**Crystals that contain magnesium: mean nearest-neighbour distance, Young's modulus and bulk modulus**

For 9 crystals that contain magnesium, the mean nearest-neighbour distance, Young's modulus and bulk modulus below were computed with MACE-MPA-0 using MACE 0.3.16.

| crystal | structure | mean nearest-neighbour distance (Å) | Young's modulus (GPa) | bulk modulus (GPa) |
|---|---|---|---|---|
| MgCdO2 | Pm | 2.04 | 80.10 | 94.24 |
| Mg2ZnCd3O6 | Cm | 2.05 | 77.91 | 97.91 |
| MgCd2CoO4 | Cm | 2.06 | 64.92 | 100.96 |
| Mg2GaIn3O8 | R-3m | 2.06 | 152.12 | 131.35 |
| Mg4SnO5 | R-3m | 2.17 | 146.63 | 137.07 |
| MgZnCd2Hg2Te6 | C2 | 2.80 | 36.60 | 35.84 |
| Ca2MgGe2Pb | P-4m2 | 2.97 | 19.26 | 35.66 |
| Mg2Hf | cubic Laves | 3.00 | 97.05 | 74.01 |
| Ba2Mg | I4/mcm | 3.80 | 11.19 | 9.72 |

The bulk modulus mostly rises with the Young's modulus: a higher Young's modulus tends to come with a higher bulk modulus. Compare Mg2Hf and MgCd2CoO4: the Young's modulus is 97.05 GPa against 64.92 GPa, so higher for Mg2Hf, but the bulk modulus of Mg2Hf, 74.01 GPa, is lower than the 100.96 GPa of MgCd2CoO4. Of all entries, Mg4SnO5 has the highest bulk modulus, at 137.07 GPa, while Ba2Mg has the lowest, at 9.72 GPa.